Calculated with PET-MAD-S 1.6 in UPET 0.3.1, the mean nearest-neighbour distance and surface energy of 14 films with (100) faces are listed here.

```
crystal,crystal structure,film,mean nearest-neighbour distance (Å),surface energy (J/m²)
TiGe2(100),Fddd,6.2 Å,2.5147,1.60
IrRu(100),C2/m,17.5 Å,2.6434,2.48
NbWSi4(100),C2/m,16.1 Å,2.5740,2.04
GaCu2BS4(100),I-4,5.1 Å,2.0006,0.84
NbAlO4(100),C2/m,5.8 Å,1.8384,0.74
GaCuS2(100),Pmn2_1,5.7 Å,2.2116,0.45
PtMo(100),Pmma,11.3 Å,2.6666,2.52
Cs2S3(100),Cmc2_1,11.7 Å,2.6266,0.20
TaNbN2(100),Imm2,5.9 Å,2.1023,3.34
WMo3C4(100),Imm2,5.8 Å,2.0743,3.55
SiGeO4(100),Pmn2_1,5.6 Å,1.7056,1.00
BaClF(100),P4/nmm,11.1 Å,2.7712,0.52
MgCd2S3(100),Pmn2_1,6.1 Å,2.4371,0.57
Al5Ag(100),C2/m,14.1 Å,2.8136,1.03
```

Surface energy and mean nearest-neighbour distance show no clear relation in this table.